Results for crystals that contain zinc: minimum direct gaps

This table holds calculated values of minimum direct gaps for 14 crystals that contain zinc. The calculations used r2SCAN and were run in VASP. All crystals entered the calculations in structures previously relaxed with PBE. The mean atomic mass column is computed from the chemical formula alone.

| crystal | structure | mean atomic mass (u) | minimum direct gap (eV) |
|---|---|---|---|
| Zn2SeS | P3m1 | 60.45 | 1.85 |
| Zn2Al2GaInO8 | Pm | 35.52 | 2.33 |
| ZnPdPb2O6 | R3 | 68.22 | 0.57 |
| ZnGeO2 | Pmn2_1 | 42.50 | 2.36 |
| ZnHgPb6Se8 | P2/m | 133.81 | 1.03 |
| KZn4PO3 | P-6m2 | 42.18 | 0.92 |
| Zn3Cd2O5 | R3m | 50.10 | 0.18 |
| MgZnGe2O6 | Pmc2_1 | 33.09 | 2.86 |
| Zn3CdTe2Se2 | P-4m2 | 90.21 | 1.21 |
| Zn8Te3Se2S3 | Pm | 72.50 | 1.32 |
| ZnCO3 | R-3c | 25.08 | 5.11 |
| MgZnO2 | Cmmm | 30.42 | 2.50 |
| MgZnO2 | Pmn2_1 | 30.42 | 2.28 |
| Zn2BeHg2Te5 | R3m | 117.90 | 0.38 |

The minimum direct gap is largest for ZnCO3 at 5.11 eV and smallest for Zn3Cd2O5 at 0.18 eV. Crystals with a higher mean atomic mass mostly have a smaller minimum direct gap. An exception appears between ZnHgPb6Se8 (mean atomic mass 133.81 u, minimum direct gap 1.03 eV) and Zn3Cd2O5 (mean atomic mass 50.10 u, minimum direct gap 0.18 eV). The mean atomic mass is higher for ZnHgPb6Se8, but its minimum direct gap is larger.